**Films that contain gold: mean nearest-neighbour distance and surface energy**

For 11 films that contain gold I computed the mean nearest-neighbour distance and surface energy with PET-MAD-S 1.6 in UPET, and the results are collected in the table below.

\begin{tabular}{lrrrr}
\hline
crystal & crystal structure & film & mean nearest-neighbour distance (Å) & surface energy (J/m²) \\
\hline
Au4IN(100) & I-4m2 & 3.6 Å & 2.12 & 0.488 \\
Ba2AuPtAs2(11-20) & P-6m2 & 8.8 Å & 2.72 & 0.694 \\
AuSn4(001) & Ccce & 13.0 Å & 2.79 & 0.442 \\
AlGaAu(110) & half-Heusler & 8.5 Å & 2.60 & 1.089 \\
InAu3(100) & Pmmn & 7.1 Å & 2.94 & 0.733 \\
InAuPdSn(11-20) & P3m1 & 4.2 Å & 2.69 & 0.823 \\
AuPd(11-20) & R-3m & 8.6 Å & 2.77 & 1.445 \\
InAuSb2(11-20) & R3m & 9.0 Å & 2.69 & 0.391 \\
Na2Au3(100) & Immm & 4.8 Å & 2.83 & 0.686 \\
In4CuAu(100) & I422 & 6.8 Å & 2.73 & 0.564 \\
CuAu3(111) & Cu3Au type & 11.5 Å & 2.79 & 0.967 \\
\hline
\end{tabular}

The surface energy is highest for AuPd(11-20), at 1.445 J/m², and lowest for InAuSb2(11-20), at 0.391 J/m². There is no obvious connection between the mean nearest-neighbour distance and the surface energy across these crystals.